Density, elastic constant C12 and Young's modulus across a set of crystals that contain lanthanum

We calculated the density, elastic constant C12 and Young's modulus of 9 crystals that contain lanthanum with PET-OMat-S, running the calculations in UPET. The table gathers the results.

| crystal | structure | density (g/cm³) | C12 (GPa) | Young's modulus (GPa) |
|---|---|---|---|---|
| LaAlFe2O6 | R3 | 5.4 | 123 | 174 |
| LaYCo6Sn4 | P6/mmm | 8.2 | 58 | 172 |
| LaScIr4 | F-43m | 14.5 | 157 | 163 |
| LaLuFe4 | F-43m | 9.1 | 56 | 90 |
| LaC2 | I4/mmm | 5.3 | 72 | 82 |
| La2Sn | P6_3/mmc | 6.8 | 46 | 53 |
| La6AlPb | P4/mmm | 6.9 | 31 | 46 |
| LaSm | R-3m | 6.8 | 18 | 35 |
| KLaSn2Se6 | P4/mmm | 4.9 | 48 | 22 |

As a rough rule, crystals with a higher Young's modulus also tend to have a higher elastic constant C12. Not every pair follows this rule. La6AlPb has a higher Young's modulus than KLaSn2Se6 (46 GPa against 22 GPa), yet its elastic constant C12 is lower: 31 GPa against 48 GPa. Start by finding the ends of the range. LaScIr4 has the highest elastic constant C12 in the table, 157 GPa, and LaSm has the lowest elastic constant C12, 18 GPa. LaAlFe2O6 and LaYCo6Sn4 have nearly the same Young's modulus, 174 GPa and 172 GPa, but clearly different elastic constant C12: 123 GPa against 58 GPa.